The table lists the longitudinal speed of sound, elastic constant C33, elastic constant C12 and elastic constant C13 of 13 crystals of three elements. All values were calculated with PBEsol in the unnamed code.

```
crystal	structure	longitudinal speed of sound (km/s)	C33 (GPa)	C12 (GPa)	C13 (GPa)
Li2HfF6	P-31m	4.64	118	30	43.0
MgCd2O3	P3m1	4.90	147	87	94.8
ScGa3C3	P6_3/mmc	7.60	269	105	64.7
AlCuPd2	I4/mmm	5.35	210	135	164.7
SiGe2Sn3	P3m1	4.38	111	34	27.8
TiVN	P4/nmm	8.59	449	187	143.2
NbSiC2	R3m	7.86	387	117	110.9
ZnBe6Ni	R-3m	7.64	328	76	39.3
Li2ZrF6	P-31m	5.46	116	30	43.1
GaIn5Sb6	P3m1	3.53	87	32	23.3
LiSbSe2	I4_1/amd	4.16	82	27	13.2
Y2CuO4	I4/mmm	6.41	259	181	58.0
In3AsP2	I-4m2	4.50	88	29	49.4
```

Sorted by longitudinal speed of sound, the table starts with GaIn5Sb6 at 3.53 km/s. It ends with TiVN at 8.59 km/s. The longitudinal speed of sound and the elastic constant C33 tend to rise together. This holds for most, though not necessarily all, entries. Li2ZrF6 and MgCd2O3 go against this tendency. Li2ZrF6 has the higher longitudinal speed of sound, 5.46 km/s against 4.90 km/s. Yet its elastic constant C33 is lower, 116 GPa against 147 GPa.